Maximum atomic spin moment and maximum gap near the Fermi level calculated for point defects in crystals that contain fluorine

Listed below are the maximum atomic spin moment and maximum gap near the Fermi level of 15 point defects in crystals that contain fluorine. The values were calculated with Quantum ESPRESSO 7.5 at the PBEsol level.

```json
[
  {"crystal": "CsCdF3", "crystal structure": "cubic perovskite", "defect": "8.33% O", "max. spin moment of an atom (μB)": 0.777, "max. gap near the Fermi level (eV)": 2.6},
  {"crystal": "NaPF6", "crystal structure": "R-3", "defect": "Na vacancy, cell of 31 atoms", "max. spin moment of an atom (μB)": 0.079, "max. gap near the Fermi level (eV)": 7.3},
  {"crystal": "MgF2", "crystal structure": "P4_2/mnm", "defect": "F interstitial, cell of 25 atoms", "max. spin moment of an atom (μB)": 0.433, "max. gap near the Fermi level (eV)": 5.5},
  {"crystal": "MoF3", "crystal structure": "R-3c", "defect": "W-doped, cell of 32 atoms", "max. spin moment of an atom (μB)": 1.535, "max. gap near the Fermi level (eV)": 0.8},
  {"crystal": "SrHF", "crystal structure": "I-4m2", "defect": "O-doped, +0.75% biaxial strain in the (001) plane, cell of 24 atoms", "max. spin moment of an atom (μB)": 0.418, "max. gap near the Fermi level (eV)": 4.1},
  {"crystal": "PbF2", "crystal structure": "R-3m", "defect": "O-doped, −3% biaxial strain in the (111) plane, cell of 24 atoms", "max. spin moment of an atom (μB)": 0.448, "max. gap near the Fermi level (eV)": 3.4},
  {"crystal": "SrSnF4", "crystal structure": "R-3m", "defect": "O-doped, cell of 24 atoms", "max. spin moment of an atom (μB)": 0.223, "max. gap near the Fermi level (eV)": 2.9},
  {"crystal": "Tl2SiF6", "crystal structure": "Fm-3m", "defect": "Zn-doped, cell of 36 atoms", "max. spin moment of an atom (μB)": 0.213, "max. gap near the Fermi level (eV)": 2.6},
  {"crystal": "RbVF3", "crystal structure": "cubic perovskite", "defect": "W-doped, cell of 40 atoms", "max. spin moment of an atom (μB)": 2.196, "max. gap near the Fermi level (eV)": 1.2},
  {"crystal": "NaMgF3", "crystal structure": "Cmcm", "defect": "16.7% Ga", "max. spin moment of an atom (μB)": 0.216, "max. gap near the Fermi level (eV)": 4.4},
  {"crystal": "Mg3ZnF8", "crystal structure": "C2/m", "defect": "16.7% Na", "max. spin moment of an atom (μB)": 0.221, "max. gap near the Fermi level (eV)": 5.9},
  {"crystal": "Cs2MgZnF6", "crystal structure": "Fm-3m", "defect": "Sb-doped, cell of 40 atoms", "max. spin moment of an atom (μB)": 0.213, "max. gap near the Fermi level (eV)": 4.7},
  {"crystal": "PbBrF", "crystal structure": "P4/nmm", "defect": "Te-doped, cell of 24 atoms", "max. spin moment of an atom (μB)": 0.448, "max. gap near the Fermi level (eV)": 1.6},
  {"crystal": "AlTlF4", "crystal structure": "P4/mmm", "defect": "3.12% O", "max. spin moment of an atom (μB)": 0.514, "max. gap near the Fermi level (eV)": 3.4},
  {"crystal": "CsRbMnF6", "crystal structure": "F-43m", "defect": "Fe-doped, cell of 36 atoms", "max. spin moment of an atom (μB)": 2.379, "max. gap near the Fermi level (eV)": 1.4}
]
```

Crystals with a larger maximum atomic spin moment tend to show a smaller maximum gap near the Fermi level. An exception is provided by the F interstitial in MgF2 and Zn-doped Tl2SiF6: the F interstitial in MgF2 has the larger maximum atomic spin moment (0.433 μB against 0.213 μB), yet its maximum gap near the Fermi level is larger (5.5 eV against 2.6 eV). Although the maximum atomic spin moments of O-doped SrSnF4 and Mg3ZnF8 with 16.7% Na are almost equal, at 0.223 μB and 0.221 μB, their maximum gaps near the Fermi level differ markedly, at 2.9 eV and 5.9 eV. With 2.379 μB, the maximum atomic spin moment of Fe-doped CsRbMnF6 is the largest in the set. The smallest maximum atomic spin moment, 0.079 μB, is calculated for the Na vacancy in NaPF6.